The band gaps of 9 crystals of space group P2/m that contain oxygen were calculated with r2SCAN in VASP and are gathered in the table that follows. Before these calculations, each structure was relaxed with PBEsol. The mean atomic mass in the table is not a calculated result but follows directly from the chemical formula.

| crystal | band gap (eV) | mean atomic mass (u) |
|---|---|---|
| BaSrBi4O12 | 1.801 | 70 |
| Cu2AuSbO4 | 0.000 | 64 |
| Co2PdPbO4 | 0.000 | 62 |
| Cu7AgO4 | 0.748 | 51 |
| BaSrSb4O12 | 3.649 | 50 |
| Hf2SiGeO8 | 2.406 | 49 |
| AlInCu2O4 | 1.409 | 42 |
| BaSrAs4O12 | 3.939 | 40 |
| BaSrP4O12 | 5.837 | 30 |

On the whole, the mean atomic mass runs against the band gap. Where the band gap is larger, the mean atomic mass is usually lower. Among the crystals that break the pattern are BaSrBi4O12 and Co2PdPbO4, where a larger band gap for BaSrBi4O12 (1.801 eV against 0.000 eV) goes with a higher mean atomic mass (70 u against 62 u). Separating out the 4 crystals that contain strontium gives a mean band gap of 3.806 eV for that group and 0.913 eV for the remainder.

Whether every one of these crystals can be synthesised is not something these calculations reveal, and some are known only as hypothetical structures.